**Table of minimum optical phonon frequency and elastic constant C44 for crystals of two elements**

For 8 crystals of two elements, the minimum optical phonon frequency and elastic constant C44 were calculated with PET-OMat-S in UPET. The results follow.

```
crystal   structure  min. optical phonon at Γ (cm⁻¹)  C44 (GPa)
InNi3        I4/mmm                              145       80.4
AgPt7         Fm-3m                               80       77.8
Cu3Au    Cu3Au type                              115       60.4
Si13Ge          R3m                               58       52.7
Ti7Nb2        P-6m2                              -89       22.4
AgMo3         Pm-3n                               77       21.5
NbGa12         Im-3                               52       17.9
Au3Sn         Fm-3m                               68        9.0
```

Of all entries, InNi3 has the highest minimum optical phonon frequency, at 145 cm⁻¹. Ti7Nb2 has the lowest, at -89 cm⁻¹. Crystals with a higher minimum optical phonon frequency tend to have a higher elastic constant C44 as well. Au3Sn and Ti7Nb2 depart from this. Au3Sn has the higher minimum optical phonon frequency (68 cm⁻¹ against -89 cm⁻¹), yet its elastic constant C44 is lower (9.0 GPa against 22.4 GPa). Likewise, the minimum optical phonon frequency of AgMo3 is higher than that of Si13Ge (77 cm⁻¹ against 58 cm⁻¹), but its elastic constant C44, at 21.5 GPa, is lower than that of Si13Ge (52.7 GPa). In the table below, a negative frequency stands for an imaginary one. Any such mode shows that the structure, as given, is not stable.